The table lists transverse speed of sound and maximum zone-centre phonon frequency without LO shift for 17 crystals of the CsCl type. All values were calculated with LDA in VASP 6.6.1.

```
crystal  transverse speed of sound (km/s)  max. phonon at Γ, no LO shift (cm⁻¹)
CaPd                                1.844                                167.84
AlRu                                3.825                                327.13
AlNi                                3.648                                308.58
FeCo                                3.280                                236.96
YRh                                 2.126                                148.68
CaTl                                1.771                                141.18
MgAg                                2.296                                216.31
MgHg                                1.279                                170.49
VMo                                 3.030                                305.02
AlIr                                2.723                                295.91
CaHg                                1.776                                141.41
TaNb                                1.959                                198.72
AlRh                                3.511                                294.59
MgTl                                0.847                                152.21
NbV                                 1.321                                247.04
CsCl                                1.791                                111.67
YAg                                 2.128                                128.09
```

Where the transverse speed of sound is higher, the maximum zone-centre phonon frequency without LO shift is mostly higher too. An exception: YAg has a higher transverse speed of sound than NbV (2.128 km/s against 1.321 km/s), yet its maximum zone-centre phonon frequency without LO shift of 128.09 cm⁻¹ is lower than the 247.04 cm⁻¹ of NbV. CsCl is another exception. It has the higher transverse speed of sound (1.791 km/s against 0.847 km/s for MgTl), but its maximum zone-centre phonon frequency without LO shift is lower: 111.67 cm⁻¹ against 152.21 cm⁻¹. The mean transverse speed of sound is 3.427 km/s for crystals that contain aluminium, of which there are 4. For the rest it is 1.958 km/s. AlRu and MgTl mark the two ends of the transverse speed of sound range. The value is 3.825 km/s for AlRu and 0.847 km/s for MgTl.